Calculated values of volume per atom and density are given for 11 crystals that contain oxygen. The calculations used PBEsol in the unnamed code.

| crystal | volume per atom (Å³) | density (g/cm³) |
|---|---|---|
| LuCrAsO (P4/nmm) | 15.0 | 8.8 |
| Ti4Hg3PbO12 (Im-3) | 11.4 | 8.7 |
| LaRuAsO (P4/nmm) | 17.6 | 7.8 |
| LaFeO3 (R-3) | 11.2 | 7.2 |
| LaMnO3 (C2/c) | 11.5 | 7.0 |
| BaFeO3 (cubic perovskite) | 11.7 | 6.8 |
| SnO (P2_1) | 18.4 | 6.1 |
| SnO (Pmn2_1) | 18.4 | 6.1 |
| Zn4SO3 (Cmc2_1) | 13.3 | 5.3 |
| Ti3O4 (I4/mmm) | 9.7 | 5.1 |
| ScOF (P2_1/c) | 11.3 | 3.9 |

In this table the density and the volume per atom show no clear relation. For reference, density is mean atomic mass divided by volume per atom, and with u and Å³ the conversion to g/cm³ is a factor of 1.6605.